The table lists the density and mean nearest-neighbour distance of 15 crystals of four elements. All values were calculated with PET-MAD-S 1.6 in UPET 0.3.1.

```json
[
  {"crystal": "Al7Ga2As6P3 (Cm)", "density (g/cm³)": 3.64, "mean nearest-neighbour distance (Å)": 2.4110},
  {"crystal": "Sc2GeTe2S2 (I-4m2)", "density (g/cm³)": 4.51, "mean nearest-neighbour distance (Å)": 2.7171},
  {"crystal": "Y4Mg2GeSb3 (Amm2)", "density (g/cm³)": 5.38, "mean nearest-neighbour distance (Å)": 2.9735},
  {"crystal": "AlGaAg2S4 (Ama2)", "density (g/cm³)": 4.24, "mean nearest-neighbour distance (Å)": 2.3078},
  {"crystal": "LuZrNbAl (Pmm2)", "density (g/cm³)": 7.64, "mean nearest-neighbour distance (Å)": 3.0025},
  {"crystal": "NaLiSn4Cl10 (I422)", "density (g/cm³)": 3.39, "mean nearest-neighbour distance (Å)": 2.6749},
  {"crystal": "GeSn2Te2Se (P3m1)", "density (g/cm³)": 5.97, "mean nearest-neighbour distance (Å)": 2.9118},
  {"crystal": "Ti3MoSi2C6 (C2)", "density (g/cm³)": 4.19, "mean nearest-neighbour distance (Å)": 1.9448},
  {"crystal": "GaCuW2O8 (C2/c)", "density (g/cm³)": 8.10, "mean nearest-neighbour distance (Å)": 1.8745},
  {"crystal": "Y2Sc2Al3N7 (R-3m)", "density (g/cm³)": 4.86, "mean nearest-neighbour distance (Å)": 2.1894},
  {"crystal": "TiNbSiC (R3m)", "density (g/cm³)": 5.58, "mean nearest-neighbour distance (Å)": 2.2799},
  {"crystal": "Ba2Zn3As2O2 (I4/mmm)", "density (g/cm³)": 6.28, "mean nearest-neighbour distance (Å)": 2.4351},
  {"crystal": "Sr2MgWO6 (P4/mcc)", "density (g/cm³)": 6.37, "mean nearest-neighbour distance (Å)": 2.0610},
  {"crystal": "NaNbH3O (P-1)", "density (g/cm³)": 3.25, "mean nearest-neighbour distance (Å)": 1.9395},
  {"crystal": "AlGaIn4As6 (C222)", "density (g/cm³)": 5.26, "mean nearest-neighbour distance (Å)": 2.5567}
]
```

The highest density belongs to GaCuW2O8, at 8.10 g/cm³. The lowest density belongs to NaNbH3O, at 3.25 g/cm³. The mean nearest-neighbour distance does not predict the density here. No clear tendency is visible. A close mean nearest-neighbour distance does not imply a close density. For Y4Mg2GeSb3 the values are 2.9735 Å and 5.38 g/cm³. For LuZrNbAl they are 3.0025 Å and 7.64 g/cm³.

Whether each crystal can be made remains open. Some appear only on paper.